Using the unnamed code with rVV10, I calculated the effective electron mass, formation energy and volume per atom of 6 crystals that contain indium, and these are the values.

```
crystal,electron mass (mₑ),formation energy (eV/atom),volume per atom (Å³)
InB2N3 (Fmm2),0.756,-0.56,11.35
InGe2SbS5 (P3m1),0.437,-0.46,22.68
In3GeSbS7 (P3m1),0.397,-0.55,23.26
In2ICl (Amm2),0.249,-0.88,34.43
GaInS2 (P6_3mc),0.124,-0.65,24.84
AlGa4InN6 (Cmm2),0.121,-0.16,11.63
```

Most crystals with a larger volume per atom have a lower formation energy. InGe2SbS5 and InB2N3 go against this. InGe2SbS5 has the larger volume per atom of the two (22.68 Å³ against 11.35 Å³), but its formation energy of -0.46 eV/atom is higher than the -0.56 eV/atom of InB2N3. The largest volume per atom I found is that of In2ICl (34.43 Å³). The smallest volume per atom is that of InB2N3 (11.35 Å³).